### Crystals of space group R3m: formation energy and elastic constant C13

Each row gives formation energy and elastic constant C13 for one of 11 crystals of space group R3m. The numbers were calculated with PET-OMat-S, using UPET 0.3.1.

\begin{tabular}{lrr}
\hline
crystal & formation energy (eV/atom) & C13 (GPa) \\
\hline
Be3PbSe2S2 & -0.69 & 28.1 \\
Ti2AlNi2Sb & -0.57 & 71.1 \\
MgIn3Pt2 & -0.55 & 70.2 \\
Al3Ga2As2P3 & -0.49 & 34.4 \\
Sn4SeS7 & -0.38 & 15.6 \\
VCrSiC & -0.32 & 137.8 \\
Li3GaIn & -0.31 & 7.4 \\
BaZn2Ni & -0.20 & 15.9 \\
In4Sb2PN & 0.13 & 31.5 \\
Cs2Ba3Sr3 & 0.15 & 2.8 \\
Si2Ge5C3 & 0.47 & 81.4 \\
\hline
\end{tabular}

The formation energy does not follow the elastic constant C13 in any obvious way. Of all entries, Si2Ge5C3 has the highest formation energy, 0.47 eV/atom. Be3PbSe2S2 has the lowest one, -0.69 eV/atom.